We ran PBEsol calculations in the unnamed plane-wave code for 11 point defects in crystals that contain gallium. The table shows the resulting maximum gap near the Fermi level, defect formation energy, maximum shift of a host atom and outward shift of the neighbours.

```
crystal      crystal structure                                               defect  max. gap near the Fermi level (eV)  defect formation energy (eV)  max. shift of a host atom (Å)  mean outward shift of neighbours (Å)
Al4GaIn7N12               P3m1    Ga-on-In antisite (site 1 of 3), cell of 24 atoms                               0.483                         −1.15                          0.184                                −0.145
Ga2CdO4                 spinel                         Ga vacancy, cell of 27 atoms                               1.411                          9.10                          0.279                                 0.242
GaAlN2                   P-4m2  N vacancy (next to 2 Al and 2 Ga), cell of 31 atoms                               2.039                          4.49                          0.073                                −0.035
AlGa3O6                     R3                         Al vacancy, cell of 39 atoms                               3.117                         12.34                          0.228                                 0.178
Al2Ga2SnO8                C2/m            O vacancy (site 3 of 4), cell of 38 atoms                               1.842                          5.76                          0.190                                −0.189
Al5GaP6                     Cm    Ga-on-Al antisite (site 3 of 5), cell of 48 atoms                               1.454                          0.36                          0.005                                −0.004
Al4Ga4As3P5                 Cm     As-on-P antisite (site 1 of 5), cell of 32 atoms                               1.147                          0.22                          0.078                                 0.056
Ga2InP3                  I-4m2                         In vacancy, cell of 29 atoms                               0.909                          3.64                          0.409                                −0.358
MgGaInO4                   R3m                  In-on-Ga antisite, cell of 28 atoms                               1.982                          1.42                          0.132                                 0.126
GaInAsP                   Pmm2                   P-on-As antisite, cell of 32 atoms                               0.297                         −0.11                          0.068                                −0.064
ZnAl3GaCdO8                R3m  O vacancy (next to 3 Al and 1 Zn), cell of 27 atoms                               1.498                          6.00                          0.345                                −0.060
```

Compare the defect formation energy and maximum gap near the Fermi level columns. Mostly, where the defect formation energy is higher, the maximum gap near the Fermi level is larger too. Take the Ga vacancy in Ga2CdO4 and the In-on-Ga antisite in MgGaInO4. The defect formation energy of the Ga vacancy in Ga2CdO4 is higher (9.10 eV vs. 1.42 eV), but its maximum gap near the Fermi level is smaller (1.411 eV vs. 1.982 eV). This goes against the trend. Split the table into two groups. The 5 crystals that contain oxygen have a mean maximum gap near the Fermi level of 1.970 eV. The rest have a mean of 1.055 eV. The Al vacancy in AlGa3O6 has the largest maximum gap near the Fermi level in the table, with 3.117 eV. The P-on-As antisite in GaInAsP has the smallest maximum gap near the Fermi level, with 0.297 eV. Defect energies here refer to the pure elements as the source and sink of atoms. The defects are neutral.